## Calculated density and mean nearest-neighbour distance of crystals of space group P6_3/mmc

Below you will find 7 crystals of space group P6_3/mmc, together with their density and mean nearest-neighbour distance. These numbers were calculated using SIESTA and PBEsol+D3(BJ). Unlike the other columns, the mean atomic mass is simply worked out from the formula of each crystal.

| crystal | density (g/cm³) | mean atomic mass (u) | mean nearest-neighbour distance (Å) |
|---|---|---|---|
| PF5 | 2.90 | 21 | 1.5841 |
| Zn2Al2O5 | 4.82 | 29 | 1.9072 |
| AlInO3 | 5.77 | 38 | 1.9384 |
| LuGaO3 | 8.25 | 59 | 1.9812 |
| GaSe | 5.19 | 74 | 2.4491 |
| InSe | 5.65 | 97 | 2.6516 |
| InTe | 5.94 | 121 | 2.7976 |

Without a single exception, the crystals stand in the same order whether we rank them by mean nearest-neighbour distance or by mean atomic mass. Of the crystals in the table, InTe has the largest mean nearest-neighbour distance, at 2.7976 Å, and PF5 has the smallest, at 1.5841 Å.